For 7 point defects in crystals that contain phosphorus, the change in volume per atom and distance to the site's neighbours were calculated with r2SCAN, using VASP 6.6.1. The results are given in the table below.

| crystal | crystal structure | defect | change in volume (%) | mean distance to neighbours (Å) |
|---|---|---|---|---|
| CaCd2P2 | P-3m1 | Se-doped, cell of 30 atoms | 1.519 | 2.963 |
| In2AsP | R-3m | 25% Si | -0.166 | 2.845 |
| AlGa3Sb2P2 | Cm | Te-doped, cell of 32 atoms | 0.449 | 2.710 |
| AlGa2In3P6 | Cm | Pb-doped, cell of 36 atoms | 2.606 | 2.707 |
| AlB3Sb2P2 | Cmm2 | Zn-doped, cell of 32 atoms | 2.325 | 2.454 |
| AlGaAsP | Pmm2 | 25% Zn | -0.491 | 2.392 |
| Al2PN | R-3m | C-doped, cell of 28 atoms | -0.147 | 2.109 |

The largest change in volume per atom in the table belongs to Pb-doped AlGa2In3P6 (2.606 %), and the smallest belongs to AlGaAsP with 25% Zn (-0.491 %). The change in volume per atom does not follow the distance to the site's neighbours in any clear way across this set. Two crystals with nearly equal distance to the site's neighbours are Te-doped AlGa3Sb2P2 (2.710 Å) and Pb-doped AlGa2In3P6 (2.707 Å). Their change in volume per atom still differs clearly: 0.449 % for Te-doped AlGa3Sb2P2, 2.606 % for Pb-doped AlGa2In3P6.